For 7 crystals that contain oxygen, we calculated the density, formation energy and mean nearest-neighbour distance with SevenNet-l3i5+D3(BJ), using SevenNet. The results are collected in the table below.

| crystal | density (g/cm³) | formation energy (eV/atom) | mean nearest-neighbour distance (Å) |
|---|---|---|---|
| InH3O3 (P6_3/m) | 4.19 | -1.1750 | 1.158 |
| ZnSnO2 (P2_1/m) | 6.12 | -1.2323 | 2.095 |
| MgCdH4O4 (C2/m) | 3.76 | -1.4131 | 1.219 |
| GaInO3 (R3) | 6.77 | -1.7388 | 2.014 |
| Ti3SiO8 (P3m1) | 1.83 | -2.8672 | 1.734 |
| YNbO4 (P-4m2) | 5.92 | -2.9148 | 2.131 |
| LiErO2 (I4_1/amd) | 7.02 | -3.0625 | 2.217 |

A higher formation energy is mostly accompanied by a smaller mean nearest-neighbour distance in this set, though not in every case. Compared with Ti3SiO8, ZnSnO2 has a higher formation energy (-1.2323 eV/atom versus -2.8672 eV/atom) but a mean nearest-neighbour distance that is larger (2.095 Å versus 1.734 Å), contrary to the general tendency. The formation energy ranges from -3.0625 eV/atom for LiErO2 to -1.1750 eV/atom for InH3O3.